Listed below are 8 tantalum-doped crystals that contain oxygen with their change in volume per atom and maximum gap near the Fermi level, as obtained from PBE calculations in Quantum ESPRESSO 7.5.

| crystal | crystal structure | defect | change in volume (%) | max. gap near the Fermi level (eV) |
|---|---|---|---|---|
| HfWO5 | Pmma | Ta-doped, cell of 28 atoms | 1.457 | 0.83 |
| WO3 | Im-3 | Ta-doped, cell of 32 atoms | 1.203 | 0.57 |
| Ba2ZrTiO6 | Fm-3m | Ta-doped, cell of 40 atoms | 1.166 | 2.51 |
| Hf3TiO8 | P-43m | Ta-doped, cell of 48 atoms | 0.493 | 3.49 |
| SnPb2O4 | P4_2/mbc | Ta-doped, cell of 28 atoms | 0.434 | 1.93 |
| Zr3HfO8 | Amm2 | Ta-doped, cell of 24 atoms | −0.672 | 3.86 |
| SrZrO3 | cubic perovskite | Ta-doped, cell of 40 atoms | −0.953 | 3.18 |
| ZrSiO4 | I4_1/a | Ta-doped, cell of 24 atoms | −1.269 | 3.42 |

Of all entries, Ta-doped Zr3HfO8 has the largest maximum gap near the Fermi level, 3.86 eV, and Ta-doped WO3 the smallest maximum gap near the Fermi level, 0.57 eV. The table shows a tendency for the change in volume per atom to be smaller in crystals whose maximum gap near the Fermi level is larger. An exception is Ta-doped Hf3TiO8: its maximum gap near the Fermi level is larger than that of Ta-doped SrZrO3 (3.49 eV against 3.18 eV), but its change in volume per atom is larger (0.493 % against −0.953 %). Likewise, Ta-doped Zr3HfO8 has a larger maximum gap near the Fermi level than Ta-doped ZrSiO4 (3.86 eV and 3.42 eV), but a larger change in volume per atom (−0.672 % and −1.269 %). For the 4 entries that contain zirconium, the mean maximum gap near the Fermi level is 3.24 eV, compared with 1.71 eV for all other entries.